**Crystals of space group Pnma that contain phosphorus: density, formation energy and volume per atom**

Calculated values of the density, formation energy and volume per atom are reported here for 9 crystals of space group Pnma that contain phosphorus. All calculations used PBEsol as implemented in Quantum ESPRESSO 7.5.

```
crystal,density (g/cm³),formation energy (eV/atom),volume per atom (Å³)
Co2P,8.073,-0.59,10.21
LiFePO4,3.661,-1.99,10.22
CrP,5.872,-0.65,11.73
CoWP,12.805,-0.54,11.83
Ru2P,10.000,-0.45,12.90
WPO5,4.929,-2.20,14.19
Pd3P,10.160,-0.52,14.31
NbPO5,3.295,-2.58,14.68
ZrP2,5.227,-1.10,16.22
```

Comparing volume per atom with formation energy across the table reveals no clear trend.